# Calculated net spin moment per atom and formation energy for crystals that contain sulfur

The values below were calculated, not measured. They cover net spin moment per atom and formation energy for 7 crystals that contain sulfur and were obtained with rev-vdW-DF2 in VASP 6.6.1.

```
crystal            net moment per atom (μB)  formation energy (eV/atom)
MnS2 (Pnnm)                            0.31                      -0.749
Cr4S3Br4O (Pmm2)                       1.00                      -0.966
FeSnS3 (R3m)                           0.25                      -0.415
FeAsSO2 (Pmm2)                         0.57                      -0.531
ReSnTe2S2 (P-6m2)                      0.03                      -0.059
V2TeS3 (P3m1)                          0.25                      -0.830
MnBiS3 (C2/m)                          0.00                      -0.471
```

At the top of the range in formation energy stood ReSnTe2S2 with -0.059 eV/atom, and at the bottom Cr4S3Br4O with -0.966 eV/atom. Where the net spin moment per atom was larger, the formation energy was mostly lower. Against this tendency, FeAsSO2 had a larger net spin moment per atom than V2TeS3 (0.57 μB and 0.25 μB) but a higher formation energy (-0.531 eV/atom and -0.830 eV/atom).